# Worked example: lattice parameter c and effective electron mass of crystals of space group P-3m1

The lattice parameter c and effective electron mass of 7 crystals of space group P-3m1 appear in the table that follows. They come from calculations with MS2, carried out in VASP 6.6.1. The mean atomic mass column is obtained from the formula alone, not from the computed results.

| crystal | c (Å) | mean atomic mass (u) | electron mass (mₑ) |
|---|---|---|---|
| Sc2InN3 | 7.8240 | 41.1 | 0.523 |
| KTlBr2 | 8.0480 | 100.8 | 0.427 |
| Cs2PtGe2 | 6.7608 | 121.2 | 0.198 |
| SrMg2N2 | 6.3395 | 32.8 | 0.208 |
| CaMg2N2 | 6.0529 | 23.3 | 0.222 |
| Mg2ZnN2 | 5.4322 | 28.4 | 0.118 |
| Mg2CdN2 | 5.9052 | 37.8 | 0.104 |

As a general tendency, where the lattice parameter c is larger, the effective electron mass is larger too. Compare Cs2PtGe2 with CaMg2N2. The lattice parameter c of Cs2PtGe2 is larger (6.7608 Å against 6.0529 Å), while its effective electron mass is smaller (0.198 mₑ against 0.222 mₑ). The 4 crystals that contain magnesium have a mean effective electron mass of 0.163 mₑ, while the others average 0.383 mₑ.